### Crystals that contain zirconium, density and volume per atom

This table holds calculated density and volume per atom for 11 crystals that contain zirconium. The method was PBE, and the program was VASP. The mean atomic mass column follows directly from each formula.

```
crystal,structure,mean atomic mass (u),density (g/cm³),volume per atom (Å³)
ZrNbGe2,I4/mmm,82.3,7.68,17.8
Zr4AgSe3,P-6m2,88.7,7.15,20.6
Zr3O2,P-3m1,61.1,6.24,16.3
ZrO2,Pbcm,41.1,5.99,11.4
ZrNbTe3,R32,113.4,5.75,32.8
ZrB,Immm,51.0,5.74,14.8
Zr2Pd2Se,Pmmm,94.9,5.32,29.6
Zr5Cl,F222,81.9,5.26,25.8
ZrIn2Te2,P4/mmm,115.2,4.72,40.5
ZrH4,Ccce,19.1,3.40,9.3
Zr2BeS4,P4/mmm,45.7,3.17,23.9
```

Knowing the mean atomic mass of a crystal here says little about its density. The highest density is that of ZrNbGe2, at 7.68 g/cm³, and the lowest is that of Zr2BeS4, at 3.17 g/cm³. For ZrNbGe2 and Zr5Cl the mean atomic masses are nearly equal, 82.3 u and 81.9 u, while the densities differ clearly, 7.68 g/cm³ and 5.26 g/cm³.